For 6 crystals of space group Cmc2_1 that contain oxygen we have calculated the linear thermal expansion coefficient at 300 K, mean nearest-neighbour distance and lattice parameter c with PET-OMAD-S, using UPET, and the results are collected in the following table.

\begin{tabular}{lrrr}
\hline
crystal & linear thermal expansion at 300 K (×10⁻⁶/K) & mean nearest-neighbour distance (Å) & c (Å) \\
\hline
Si2As2O & 2.9 & 1.94 & 6.02 \\
Si2P2O & -1.9 & 1.89 & 5.83 \\
Cu2SiO3 & 8.2 & 1.71 & 5.02 \\
Al2O3 & -3.1 & 1.73 & 4.94 \\
Si2N2O & 1.5 & 1.67 & 4.87 \\
Li2SiO3 & 12.6 & 1.72 & 4.67 \\
\hline
\end{tabular}

In most cases, a crystal with a larger mean nearest-neighbour distance also has a larger lattice parameter c, though this should be read as a tendency rather than a strict rule. Looking closely, Al2O3 and Cu2SiO3 do not fit the pattern. The mean nearest-neighbour distance is 1.73 Å for Al2O3 and 1.71 Å for Cu2SiO3, while the lattice parameter c is 4.94 Å for Al2O3 and 5.02 Å for Cu2SiO3, so the lattice parameter c of Al2O3 is smaller. The mean nearest-neighbour distance ranges from 1.67 Å for Si2N2O up to 1.94 Å for Si2As2O. Along Si2N2O 1.67 Å, Si2P2O 1.89 Å, Si2As2O 1.94 Å, where only one element changes and it descends its group, the mean nearest-neighbour distance increases at every step.